Crystals of space group Pm-3m: calculated effective electron mass and band gap

We used FLEUR MaX-R8.1 with PBEsol to calculate the effective electron mass and band gap of 8 crystals of space group Pm-3m, and the table summarizes what came out.

| crystal | electron mass (mₑ) | band gap (eV) |
|---|---|---|
| Rb3KCl4 | 0.43 | 4.91 |
| Li4HCl3 | 0.51 | 4.68 |
| Li4H3Cl | 0.53 | 3.88 |
| CsNa3Cl4 | 0.43 | 3.59 |
| CsRb3H4 | 0.47 | 2.25 |
| Na8Se3S | 0.24 | 2.09 |
| Ba3PbS4 | 0.21 | 1.66 |
| Ba3GeO4 | 0.34 | 1.45 |

As a rule, though not in every case, the crystals with a larger effective electron mass are also those with a larger band gap. Li4H3Cl and Rb3KCl4 go against this tendency: with an effective electron mass of 0.53 mₑ, Li4H3Cl exceeds Rb3KCl4 (0.43 mₑ) in this respect, yet its band gap, 3.88 eV, is smaller than that of Rb3KCl4, 4.91 eV. Taken as a group, the 3 crystals that contain hydrogen average 0.50 mₑ in effective electron mass, against 0.33 mₑ for all other entries. The effective electron mass is largest for Li4H3Cl (0.53 mₑ) and smallest for Ba3PbS4 (0.21 mₑ).